**Calculated densities of states near the Fermi level of crystals of space group C2/m**

Calculations with LDA in CP2K give the densities of states near the Fermi level listed below for 6 crystals of space group C2/m. The structures entering these calculations were taken from an earlier relaxation with rev-vdW-DF2. The mean atomic mass follows from the chemical formula alone and is not a result of the calculations.

| crystal | mean atomic mass (u) | DOS within 0.2 eV of the Fermi level (states/eV per atom) |
|---|---|---|
| Zn2TeSe | 84 | 0.3 |
| BSbN2 | 40 | 0.1 |
| CrPTe3 | 93 | 0.3 |
| Hg2TeSe | 152 | 0.5 |
| MnGeO2 | 40 | 0.2 |
| MnPSe3 | 65 | 0.4 |

The density of states near the Fermi level is highest for Hg2TeSe, at 0.5 states/eV per atom, and lowest for BSbN2, at 0.1 states/eV per atom. On the whole, a higher mean atomic mass goes together with a higher density of states near the Fermi level in this table. An exception is found in CrPTe3 and MnPSe3: although the mean atomic mass of CrPTe3 is higher (93 u against 65 u), its density of states near the Fermi level is lower than that of MnPSe3 (0.3 states/eV per atom against 0.4 states/eV per atom). For the 3 crystals that contain selenium, the density of states near the Fermi level averages 0.4 states/eV per atom. The other crystals average 0.2 states/eV per atom.